This table holds calculated effective electron mass and minimum direct gap for 7 crystals of space group P-3m1 that contain oxygen. The calculations used r2SCAN and were run in VASP. The crystal structures used here had been relaxed beforehand with PBE. Unlike the other columns, the mean atomic mass follows from the formula alone and needs no calculation.

```json
[
  {"crystal": "MoTe2O9", "electron mass (mₑ)": 0.25, "minimum direct gap (eV)": 1.0, "mean atomic mass (u)": 41.3},
  {"crystal": "LaYGa2O6", "electron mass (mₑ)": 0.38, "minimum direct gap (eV)": 3.2, "mean atomic mass (u)": 46.3},
  {"crystal": "LuYAl2O6", "electron mass (mₑ)": 0.40, "minimum direct gap (eV)": 4.6, "mean atomic mass (u)": 41.4},
  {"crystal": "AlGaCu2O4", "electron mass (mₑ)": 0.54, "minimum direct gap (eV)": 2.4, "mean atomic mass (u)": 36.0},
  {"crystal": "ScAlCu2O4", "electron mass (mₑ)": 0.61, "minimum direct gap (eV)": 2.6, "mean atomic mass (u)": 32.9},
  {"crystal": "LuYO3", "electron mass (mₑ)": 0.84, "minimum direct gap (eV)": 4.9, "mean atomic mass (u)": 62.4},
  {"crystal": "Zr2HfO6", "electron mass (mₑ)": 0.97, "minimum direct gap (eV)": 4.2, "mean atomic mass (u)": 50.8}
]
```

The mean atomic mass and the minimum direct gap tend to move together in this set: crystals with a higher mean atomic mass usually have a larger minimum direct gap. An exception to this is MoTe2O9. Its mean atomic mass (41.3 u) is higher than that of ScAlCu2O4 (32.9 u), yet its minimum direct gap (1.0 eV) is smaller than the 2.6 eV of ScAlCu2O4. The mean atomic mass hardly differs between MoTe2O9 (41.3 u) and LuYAl2O6 (41.4 u), while the minimum direct gap does: 1.0 eV against 4.6 eV. Calculations of this kind do not show whether all of these crystals can be made, and some of them exist only on paper.